**Fermi velocity, formation energy and product of resistivity and mean free path of crystals with the Heusler structure**

The table lists the Fermi velocity, formation energy and product of resistivity and mean free path of 13 crystals with the Heusler structure, calculated with PBEsol in the unnamed plane-wave code.

\begin{tabular}{lrrr}
\hline
crystal & mean Fermi velocity (×10⁵ m/s) & formation energy (eV/atom) & resistivity × mean free path (×10⁻¹⁶ Ω m²) \\
\hline
ZrAlCd2 & 3.9 & 0.10 & 8.92 \\
AlCuRu2 & 3.6 & -0.06 & 5.28 \\
Ti2AlMo & 3.2 & -0.32 & 12.10 \\
TaNbAl2 & 4.1 & 0.04 & 7.01 \\
AlCu2Pt & 10.2 & -0.35 & 7.42 \\
ZrNbMo2 & 5.6 & -0.02 & 5.24 \\
Mo2SiGe & 4.4 & -0.06 & 4.28 \\
ZrAlGa2 & 4.6 & -0.07 & 7.74 \\
PtWGe2 & 6.6 & 0.10 & 15.16 \\
TaNbSi2 & 4.8 & -0.21 & 7.65 \\
Ti2NiMo & 3.5 & -0.30 & 14.21 \\
Ir2SiGe & 3.3 & -0.13 & 6.07 \\
MgScZn2 & 7.0 & -0.31 & 12.25 \\
\hline
\end{tabular}

There is no clear link between product of resistivity and mean free path and Fermi velocity here. Ti2AlMo (12.10 ×10⁻¹⁶ Ω m²) and MgScZn2 (12.25 ×10⁻¹⁶ Ω m²) hardly differ in product of resistivity and mean free path, but their Fermi velocity is 3.2 ×10⁵ m/s and 7.0 ×10⁵ m/s. Of all entries, AlCu2Pt has the highest Fermi velocity (10.2 ×10⁵ m/s) and Ti2AlMo the lowest Fermi velocity (3.2 ×10⁵ m/s).